### Crystals of two elements and their density and volume per atom

We calculated the density and volume per atom of 11 crystals of two elements with HSE12s, using the unnamed plane-wave code, and collected the results in the table. You can get the mean atomic mass from the formula alone, without any calculation of the crystal.

| crystal | density (g/cm³) | volume per atom (Å³) | mean atomic mass (u) |
|---|---|---|---|
| TiO2 (rutile) | 4.355 | 10.15 | 26.62 |
| VO2 (P4_2/mnm) | 4.781 | 9.60 | 27.65 |
| Al5Ni (C2/m) | 3.648 | 14.69 | 32.27 |
| RuO2 (rutile) | 7.301 | 10.09 | 44.36 |
| MoSi2 (I4/mmm) | 6.404 | 13.15 | 50.71 |
| RuS2 (rutile) | 5.428 | 16.84 | 55.06 |
| TiCu (P4/nmm) | 6.476 | 14.28 | 55.71 |
| FeNi3 (Cu3Au type) | 8.353 | 11.53 | 57.98 |
| Cu7Si (Fm-3m) | 8.151 | 12.04 | 59.11 |
| RuSe2 (rutile) | 7.268 | 19.72 | 86.34 |
| TaN (NiAs type) | 15.523 | 10.43 | 97.48 |

The highest density in the table belongs to TaN (15.523 g/cm³), the lowest to Al5Ni (3.648 g/cm³). Where the density is higher, the mean atomic mass is usually higher too. RuS2 and RuO2 break the rule: RuO2 has a higher density (7.301 g/cm³ against 5.428 g/cm³) and still a lower mean atomic mass (44.36 u against 55.06 u). The extra room per atom decides the matter. With 16.84 Å³ per atom against 10.09 Å³, RuS2 is less dense than RuO2 despite its heavier atoms. Not every group series is steady: RuO2 7.301 g/cm³, RuS2 5.428 g/cm³, RuSe2 7.268 g/cm³. Here the density neither rises nor falls all the way. A similar density does not mean a similar mean atomic mass. RuO2 and RuSe2 have a density of 7.301 g/cm³ and 7.268 g/cm³, but a mean atomic mass of 44.36 u and 86.34 u.